This section reports calculated values of the electron affinity, ionisation energy and surface energy for 16 films that contain tin. All calculations were carried out in Quantum ESPRESSO 7.5 at the PBE level.

```
crystal          crystal structure    film  electron affinity (eV)  ionisation energy (eV)  surface energy (J/m²)
SnPbO2(11-20)                  R3m   5.7 Å                    3.24                   4.318                   0.01
CdSnTe3(11-20)                 R3m   8.7 Å                    4.03                   4.777                   0.01
GeSnSb2Te5(010)                 Cm   6.2 Å                    3.75                   4.531                   0.08
K2SnTe3(001)                  Cmce   4.4 Å                    3.93                   5.388                   0.14
GeSnTeS(010)                    Cm   4.2 Å                    3.78                   4.861                   0.16
SnF2(001)                 P4_12_12   6.3 Å                    2.68                   5.490                   0.31
ZnSnAs2(11-20)                P3m1   4.2 Å                    3.99                   5.328                   0.37
SnO2(0001)                  P3_221   8.5 Å                    5.78                   7.508                   0.41
Mg2Sn(111)            antifluorite  11.8 Å                    3.28                   3.404                   0.43
MgSnAs2(11-20)                 R3m   6.5 Å                    4.92                   5.008                   0.51
SnSiO4(100)                 Pmn2_1   6.0 Å                    6.21                   7.497                   0.52
MgSnO2(100)                 P4/nmm   7.8 Å                    4.41                   4.431                   0.87
GeSnN2(010)                   Ima2   7.8 Å                    3.44                   4.636                   0.94
CdSnO3(001)                   Pnma   5.6 Å                    5.40                   6.254                   0.95
GeSnO4(100)                   Cmmm   9.8 Å                    7.17                   7.724                   1.02
Si3SnC4(11-20)                 R3m   8.1 Å                    4.87                   4.942                   2.10
```

Ordering the crystals by ionisation energy shows that the electron affinity mostly follows. Those with a higher ionisation energy usually have a larger electron affinity. Against this tendency, SnF2(001) has a higher ionisation energy than MgSnO2(100) (5.490 eV and 4.431 eV) but a smaller electron affinity (2.68 eV and 4.41 eV). A comparison of group means shows that the 6 crystals that contain oxygen average 6.289 eV in ionisation energy, and the others 4.837 eV.